### Computed volume per atom and density across crystals that contain zinc

We report the volume per atom and density of 17 crystals that contain zinc, calculated at the PBEsol level with VASP 6.6.1. No calculation enters the mean atomic mass, which is fixed by the formula.

```
crystal,mean atomic mass (u),volume per atom (Å³),density (g/cm³)
ZnCd (CsCl type),89,17.99,8.205
ZnWO4 (P2/c),52,10.96,7.909
ZnSe (rock salt),72,18.37,6.524
ZnSb (Pbca),94,23.82,6.523
ZnO (Cmcm),41,10.67,6.332
ZnCd2Te3 (Cmmm),112,30.62,6.083
ZnCd2Te3 (P6/mmm),112,31.24,5.962
ZnO (P6_3/mmc),41,11.37,5.943
MgZn3 (P-6m2),55,16.00,5.720
ZnO (P6_3mc),41,11.83,5.711
BaZn (CsCl type),101,32.31,5.209
Zn2AsP3 (P-3m1),50,16.04,5.152
Zn2AsP3 (P-6m2),50,16.08,5.139
MgZn3O4 (Cm),36,11.84,4.987
ZnS (Cmcm),49,18.68,4.331
ZnS (P6_3/mmc),49,19.19,4.216
ZnS (P6_3mc),49,19.23,4.207
```

Among all entries, BaZn has the largest volume per atom at 32.31 Å³, while ZnO (Cmcm) has the smallest at 10.67 Å³. A larger volume per atom mostly goes with a higher mean atomic mass, though not in every case.

This does not hold for ZnS (Cmcm) and MgZn3: ZnS (Cmcm) has the larger volume per atom (18.68 Å³ against 16.00 Å³), but its mean atomic mass is lower (49 u against 55 u). The 5 crystals that contain oxygen have a mean volume per atom of 11.33 Å³, the others 21.63 Å³.